What follows is a table of 7 crystals that contain selenium with their density, mean nearest-neighbour distance and maximum zone-centre phonon frequency without LO shift. None of the values is measured. All were calculated at the rev-vdW-DF2 level using VASP.

| crystal | density (g/cm³) | mean nearest-neighbour distance (Å) | max. phonon at Γ, no LO shift (cm⁻¹) |
|---|---|---|---|
| Al2SeS (P-6m2) | 2.921 | 2.39 | 473.3 |
| Al2SeS (Cm) | 2.883 | 2.38 | 464.1 |
| Fe2SeS (P4mm) | 5.436 | 2.19 | 407.2 |
| MoSeS (P3m1) | 6.069 | 2.47 | 377.4 |
| CsLiSe (P4/nmm) | 4.242 | 2.98 | 345.1 |
| HfPtSe2S2 (P3m1) | 7.565 | 2.52 | 312.8 |
| Hf2Se3S (P3m1) | 7.184 | 2.63 | 298.3 |

There is an inverse tendency here: a higher maximum zone-centre phonon frequency without LO shift usually comes with a lower density. Al2SeS (P-6m2) does not fit this tendency: its maximum zone-centre phonon frequency without LO shift is higher than that of Al2SeS (Cm) (473.3 cm⁻¹ against 464.1 cm⁻¹), yet its density is higher (2.921 g/cm³ against 2.883 g/cm³). Of all the crystals listed, HfPtSe2S2 has the highest density (7.565 g/cm³) and Al2SeS (Cm) the lowest (2.883 g/cm³).